Calculations with EAM in LAMMPS 22 Jul 2025 provide the maximum shift of a host atom and outward shift of the neighbours of 9 aluminium vacancies, which are given in the table below.

| crystal | crystal structure | defect | max. shift of a host atom (Å) | mean outward shift of neighbours (Å) |
|---|---|---|---|---|
| Al5Co2 | P6_3/mmc | Al vacancy (next to 6 Al and 6 Co), cell of 27 atoms | 0.172 | -0.10 |
| TiAl | P4/mmm | Al vacancy, cell of 31 atoms | 0.018 | -0.01 |
| AlCu | P-1 | Al vacancy (next to 3 Al and 8 Cu), cell of 29 atoms | 0.651 | -0.15 |
| Al2Cu | Pmmm | Al vacancy (next to 10 Al and 2 Cu), cell of 35 atoms | 0.079 | -0.04 |
| AlAg | P4/mmm | Al vacancy (next to 4 Ag and 8 Al), cell of 23 atoms | 0.099 | -0.06 |
| Al7Cu | Cmmm | Al vacancy (next to 11 Al and 1 Cu), cell of 31 atoms | 0.124 | -0.07 |
| Al5Ag3 | Amm2 | Al vacancy (site 1 of 4), cell of 31 atoms | 0.072 | -0.06 |
| Al3Ag | C2/m | Al vacancy (next to 4 Ag and 8 Al), cell of 35 atoms | 0.076 | -0.06 |
| Al3CoNi2 | Cmmm | Al vacancy (next to 2 Co and 6 Ni), cell of 23 atoms | 0.086 | -0.07 |

A tendency can be seen in the table: a larger maximum shift of a host atom mostly comes with a smaller outward shift of the neighbours. Not every pair follows this pattern. For the Al vacancy in Al2Cu the maximum shift of a host atom is 0.079 Å and for the Al vacancy in Al5Ag3 it is 0.072 Å, so the Al vacancy in Al2Cu has the larger maximum shift of a host atom, yet the outward shift of the neighbours of the Al vacancy in Al2Cu, -0.04 Å, is larger than the -0.06 Å of the Al vacancy in Al5Ag3. Averaged over the 3 crystals that contain copper, the maximum shift of a host atom is 0.285 Å. For the remaining crystals the mean is 0.087 Å. The maximum shift of a host atom ranges from 0.018 Å for the Al vacancy in TiAl to 0.651 Å for the Al vacancy in AlCu.